Table: work function and surface energy of films with (010) faces

Values of work function and surface energy were calculated for 13 films with (010) faces using PBEsol in VASP and are tabulated here.

| crystal | crystal structure | film | work function (eV) | surface energy (J/m²) |
|---|---|---|---|---|
| Ni2SiGe(010) | Pmc2_1 | 11.3 Å | 4.427 | 2.25 |
| TaNb3Ru4(010) | Cmmm | 17.8 Å | 4.474 | 3.16 |
| Nb2CN(010) | Pmmn | 8.8 Å | 3.364 | 1.57 |
| In2Cu(010) | C2/m | 6.9 Å | 4.315 | 0.60 |
| TaNbB2(010) | Amm2 | 4.9 Å | 4.099 | 4.26 |
| Al5NiCu2Ag2(010) | Cm | 6.1 Å | 4.655 | 1.42 |
| TaW3(010) | Cmmm | 9.0 Å | 4.854 | 3.35 |
| ZrCoH3(010) | Cmcm | 5.1 Å | 4.894 | 2.41 |
| IrCS4(010) | P2_1/c | 5.7 Å | 4.712 | 0.59 |
| Sc2AlN3(010) | C2/c | 4.6 Å | 3.547 | 3.03 |
| TiSi(010) | Cmmm | 4.1 Å | 3.736 | 1.27 |
| TiSiGe(010) | P2_1/c | 4.9 Å | 3.982 | 1.92 |
| W2MoSi5Ge(010) | Cm | 4.5 Å | 4.559 | 2.31 |

Across the table, TaNbB2(010) is at the top end of the surface energy range with 4.26 J/m², and IrCS4(010) is at the bottom end with 0.59 J/m². Knowing the surface energy of a crystal here says little about its work function. Averaged over the 3 crystals that contain tantalum, the surface energy is 3.59 J/m². For the rest of the table the mean is 1.74 J/m².